How crystals that contain tantalum compare: elastic constant C33, elastic constant C11 and maximum zone-centre phonon frequency without LO shift

This table covers 14 crystals that contain tantalum. Its columns show the elastic constant C33, elastic constant C11 and maximum zone-centre phonon frequency without LO shift. Each value is the result of a calculation with PBE, done in the unnamed code.

| crystal | structure | C33 (GPa) | C11 (GPa) | max. phonon at Γ, no LO shift (cm⁻¹) |
|---|---|---|---|---|
| TaNb5N6 | P-62m | 770.80 | 579 | 593.5 |
| TaW2N3 | P-6m2 | 693.75 | 629 | 484.4 |
| TiTaN2 | P-3m1 | 666.72 | 522 | 520.8 |
| ZrTa2N3 | P-62m | 621.55 | 484 | 700.6 |
| ZrTaN2 | P-6m2 | 562.25 | 537 | 639.0 |
| TiTaN2 | R-3m | 458.84 | 500 | 536.3 |
| TaW3 | R-3m | 420.67 | 439 | 210.1 |
| TaSiC2 | P3m1 | 417.47 | 372 | 834.8 |
| TaNb2P3 | P-6m2 | 401.30 | 274 | 387.8 |
| SrCaTa2O6 | P4/mmm | 380.63 | 385 | 673.5 |
| TaNbRu2 | P4/mmm | 324.40 | 397 | 198.7 |
| Li2TaNbO6 | R3 | 233.78 | 199 | 870.0 |
| TaAl2Ni | I4/mmm | 214.77 | 197 | 308.5 |
| TaInO3 | R32 | 164.29 | 142 | 781.2 |

At the top for elastic constant C11 stands TaW2N3, with 629 GPa. At the bottom stands TaInO3, with 142 GPa. As a rule, the elastic constant C11 goes up with the elastic constant C33. It is a tendency, not a law.

TaSiC2 and TaNbRu2 go against the trend. The elastic constant C33 is 417.47 GPa for TaSiC2 and 324.40 GPa for TaNbRu2. But the elastic constant C11 is 372 GPa for TaSiC2 and 397 GPa for TaNbRu2, so it is lower for TaSiC2. On average, the elastic constant C11 is 542 GPa for the 6 crystals that contain nitrogen, and 301 GPa for the others.